# Crystals of space group Pmm2 that contain oxygen: minimum direct gaps

We calculate the minimum direct gaps of 6 crystals of space group Pmm2 that contain oxygen with PBE, running Quantum ESPRESSO, and collect the results in this table. The calculations start from structures already relaxed with LDA. The calculations do not produce the mean atomic mass. We compute it from the formula.

| crystal | mean atomic mass (u) | minimum direct gap (eV) |
|---|---|---|
| NaLaTi2O6 | 35.36 | 2.23 |
| SrTiSeO2 | 49.29 | 1.23 |
| ZrTiPb2O6 | 64.95 | 2.33 |
| LaNbPb2O6 | 74.22 | 2.06 |
| ZrHfPb2O6 | 78.01 | 2.61 |
| NbPb2BiO6 | 81.23 | 1.57 |

Knowing the mean atomic mass of a crystal here tells little about its minimum direct gap.